### Numerical experiment: electron affinity, ionisation energy and minimum direct gap of films with (010) faces

The following table gives the electron affinity, ionisation energy and minimum direct gap of 12 films with (010) faces. The values are results of HSE06@PBE calculations carried out in GPAW 26.7.0. No relaxation was performed at this stage. The structures had already been relaxed with PBEsol.

| crystal | crystal structure | film | electron affinity (eV) | ionisation energy (eV) | minimum direct gap (eV) |
|---|---|---|---|---|---|
| SiO2(010) | Pna2_1 | 14.1 Å | 3.7 | 9.40 | 5.7 |
| SnSiO4(010) | Cmmm | 12.9 Å | 5.4 | 8.60 | 3.4 |
| GeSnO4(010) | Cmmm | 9.8 Å | 6.1 | 8.49 | 2.5 |
| NbGaO4(010) | Cmmm | 10.0 Å | 4.8 | 8.43 | 3.7 |
| Hf2In2O7(010) | C2/m | 9.0 Å | 3.9 | 8.32 | 4.5 |
| PbF2(010) | Pnma | 3.9 Å | 2.0 | 7.87 | 5.9 |
| MgCdSnO4(010) | – | 10 Å, Mg at the surface | 5.0 | 7.75 | 2.7 |
| Sn2S3(010) | Pnma | 3.8 Å | 3.3 | 6.41 | 3.1 |
| AlBN2(010) | Pmc2_1 | 10.0 Å | 2.8 | 6.13 | 3.4 |
| Al2GaAsP2(010) | Imm2 | 17.6 Å | 4.1 | 5.73 | 2.3 |
| ZnCd3HgTe5(010) | Cm | 6.8 Å | 3.5 | 5.57 | 2.1 |
| Ga3AsP2(010) | Imm2 | 5.8 Å | 4.8 | 5.50 | 1.6 |

The ionisation energy and the minimum direct gap broadly go together: crystals whose ionisation energy is higher mostly have a larger minimum direct gap. The tendency fails for SnSiO4(010) relative to PbF2(010): the ionisation energy is higher for SnSiO4(010) (8.60 eV, as against 7.87 eV), whereas the minimum direct gap is smaller (3.4 eV, as against 5.9 eV). PbF2(010) and MgCdSnO4(010) have almost the same ionisation energy (7.87 eV and 7.75 eV) but a clearly different minimum direct gap (5.9 eV and 2.7 eV).